## Exercise: minimum direct gaps for crystals of four elements

The minimum direct gaps of 9 crystals of four elements were calculated with PBE. The program was GPAW with local orbitals. The results are in the table. The mean atomic mass needs no calculation of the crystal. The formula is enough.

```
crystal	mean atomic mass (u)	minimum direct gap (eV)
ZrTiPb2O6 (Amm2)	64.95	2.73
Ba2ZrTiO6 (Amm2)	50.97	3.04
CdPbSeS (Cm)	107.66	1.57
Mg4HfSnO8 (P2/m)	37.32	3.28
Pb2ClOF (Cmme)	96.97	2.70
TiSnPb2O6 (P4mm)	67.70	2.19
SiGe2Sn3C6 (Cm)	50.13	1.63
HfSi2SnO8 (C2)	40.11	3.40
InSb3Te4Se2 (Cm)	114.84	0.61
```

HfSi2SnO8 has the largest minimum direct gap in the table, 3.40 eV. The smallest minimum direct gap belongs to InSb3Te4Se2, with 0.61 eV. Crystals with a higher mean atomic mass mostly have a smaller minimum direct gap. The trend has exceptions. One is ZrTiPb2O6. Its mean atomic mass is 64.95 u, above the 50.13 u of SiGe2Sn3C6. But its minimum direct gap, 2.73 eV, is larger than the 1.63 eV of SiGe2Sn3C6. Ba2ZrTiO6 and SiGe2Sn3C6 have nearly the same mean atomic mass, 50.97 u and 50.13 u. Their minimum direct gap differs clearly: 3.04 eV against 1.63 eV.